The table below lists electron affinity and band gap for 10 films with (11-20) faces. All values were calculated with revTPSS in VASP. The crystal structures had been relaxed beforehand with PBE, a different method from the one used here.

| crystal | crystal structure | film | electron affinity (eV) | band gap (eV) |
|---|---|---|---|---|
| Si5Sn(11-20) | P3m1 | 8.0 Å, H-capped | 3.6 | 1.2 |
| AlN(11-20) | – | 8 Å, Al at the surface | 2.8 | 2.8 |
| Cd2SeS(11-20) | P3m1 | 8.6 Å | 4.2 | 1.8 |
| BaSrF4(11-20) | R-3m | 8.6 Å | 0.7 | 5.7 |
| AlIn2AsP2(11-20) | P3m1 | 8.3 Å | 3.9 | 1.4 |
| B2SbAs(11-20) | R3m | 7.2 Å | 4.6 | 0.4 |
| InAlSb2(11-20) | R3m | 9.1 Å | 3.9 | 0.9 |
| ZnHg4Se5(11-20) | R3m | 6.5 Å | 4.5 | 1.0 |
| NaBiS2(11-20) | R-3m | 8.1 Å | 2.8 | 2.0 |
| Al4SbAs2P(11-20) | R3m | 8.2 Å | 4.3 | 1.0 |

The band gap of BaSrF4(11-20) is the largest here, 5.7 eV. The band gap of B2SbAs(11-20) is the smallest, 0.4 eV. Band gap and electron affinity mostly move in opposite directions. Where the band gap is larger, the electron affinity is usually smaller.

Against this, Cd2SeS(11-20) has a larger band gap than Si5Sn(11-20) (1.8 eV against 1.2 eV). Its electron affinity, 4.2 eV, is larger than that of Si5Sn(11-20), 3.6 eV. Averaged over the 3 crystals that contain antimony, the band gap is 0.8 eV. For the rest it is 2.3 eV.